Values of lattice parameter a, density and maximum zone-centre phonon frequency without LO shift in a set of crystals with the zinc-blende structure

The table lists the lattice parameter a, density and maximum zone-centre phonon frequency without LO shift of 18 crystals with the zinc-blende structure, calculated with MACE-MPA-0+D3(BJ) in MACE 0.3.16. The mean atomic mass is taken from the formulas. It is not an output of the calculations.

| crystal | mean atomic mass (u) | a (Å) | density (g/cm³) | max. phonon at Γ, no LO shift (cm⁻¹) |
|---|---|---|---|---|
| BN | 12.41 | 3.6149 | 3.490 | 980.8 |
| SiC | 20.05 | 4.3562 | 3.222 | 761.5 |
| AlN | 20.49 | 4.3797 | 3.241 | 636.0 |
| BAs | 42.87 | 4.7721 | 5.240 | 546.1 |
| BeSe | 43.99 | 5.1594 | 4.255 | 478.1 |
| BSb | 66.28 | 5.2665 | 6.028 | 462.3 |
| GaP | 50.35 | 5.4483 | 4.136 | 341.8 |
| MgS | 28.18 | 5.6377 | 2.089 | 322.7 |
| ZnSe | 72.18 | 5.6735 | 5.250 | 205.4 |
| GaAs | 72.32 | 5.6748 | 5.257 | 258.6 |
| InP | 72.90 | 5.9223 | 4.662 | 293.6 |
| HgS | 116.33 | 5.9317 | 7.404 | 169.2 |
| MgSe | 51.64 | 5.9321 | 3.286 | 265.4 |
| InAs | 94.87 | 6.1263 | 5.481 | 216.9 |
| CdSe | 95.69 | 6.1401 | 5.491 | 158.4 |
| HgSe | 139.78 | 6.1962 | 7.806 | 115.7 |
| InSb | 118.29 | 6.5266 | 5.652 | 180.3 |
| HgTe | 164.09 | 6.5680 | 7.694 | 105.7 |

Values of density range from 2.089 g/cm³ for MgS to 7.806 g/cm³ for HgSe. Crystals with a higher mean atomic mass tend to have a higher density as well.

MgS runs against this trend: its mean atomic mass is higher than that of BN (28.18 u against 12.41 u), yet its density is lower (2.089 g/cm³ against 3.490 g/cm³). The atoms in MgS take up more room than those in BN, at 22.40 Å³ per atom against 5.90 Å³. That is why MgS is the less dense crystal despite its heavier atoms. The same kind of exception is seen for InP relative to BSb. The mean atomic mass of InP is higher at 72.90 u versus 66.28 u, yet its density of 4.662 g/cm³ is lower than the 6.028 g/cm³ found for BSb. Although the atoms of InP are heavier, its density is below that of BSb. Its volume per atom of 25.97 Å³, compared with 18.26 Å³ for BSb, accounts for this. A mean density of 7.635 g/cm³ holds for the 3 crystals that contain mercury, compared with 4.452 g/cm³ for the remaining ones.